### Crystals of two elements: computed band gap, density and mean nearest-neighbour distance

Below are the band gap, density and mean nearest-neighbour distance of 17 crystals of two elements. These were computed, not measured. We used PBEsol+U as run in Quantum ESPRESSO 7.5. The mean atomic mass came from the formula alone, not from the calculations.

\begin{tabular}{lrrrrr}
\hline
crystal & structure & mean atomic mass (u) & band gap (eV) & density (g/cm³) & mean nearest-neighbour distance (Å) \\
\hline
SiO2 & Fd-3m & 20.03 & 5.5 & 1.96 & 1.6060 \\
SiO2 & P4\_12\_12 & 20.03 & 5.6 & 2.25 & 1.6202 \\
GeO2 & Fd-3m & 34.88 & 2.9 & 2.78 & 1.7183 \\
SiO2 & I4\_1/amd & 20.03 & 6.1 & 3.85 & 1.7626 \\
GeO2 & I4\_1/amd & 34.88 & 2.4 & 5.51 & 1.8762 \\
MgO & zinc blende & 20.15 & 3.5 & 2.80 & 1.9808 \\
HfO2 & I4\_1/amd & 70.16 & 4.5 & 8.37 & 2.0556 \\
HfO2 & P4\_2/nmc & 70.16 & 4.6 & 10.69 & 2.0669 \\
ZrO2 & P4\_2/nmc & 41.07 & 4.0 & 6.15 & 2.0736 \\
MgO & rock salt & 20.15 & 4.6 & 3.58 & 2.1068 \\
ZnO & rock salt & 40.69 & 1.2 & 6.93 & 2.1360 \\
CdO & zinc blende & 64.20 & 0.0 & 6.56 & 2.1938 \\
ZnS & zinc blende & 48.72 & 2.2 & 4.16 & 2.3298 \\
MgS & zinc blende & 28.18 & 3.3 & 2.08 & 2.4457 \\
CdS & zinc blende & 72.23 & 1.0 & 4.83 & 2.5264 \\
HgS & zinc blende & 116.33 & 0.0 & 7.58 & 2.5482 \\
CuI & zinc blende & 95.22 & 1.7 & 5.87 & 2.5966 \\
\hline
\end{tabular}

- Of all the crystals, CuI reached the largest mean nearest-neighbour distance: 2.5966 Å. SiO2 (Fd-3m) had the smallest mean nearest-neighbour distance: 1.6060 Å.
- A larger mean nearest-neighbour distance generally went with a higher mean atomic mass. This was a tendency, not a strict rule.
- An exception appeared with MgS. Its mean nearest-neighbour distance of 2.4457 Å exceeded the 2.0556 Å of HfO2 (I4_1/amd). Its mean atomic mass of 28.18 u was nonetheless lower than that of HfO2 (I4_1/amd), which was 70.16 u.
- In ZnS 2.3298 Å, CdS 2.5264 Å, HgS 2.5482 Å, one element moved down its group. The mean nearest-neighbour distance rose without a break.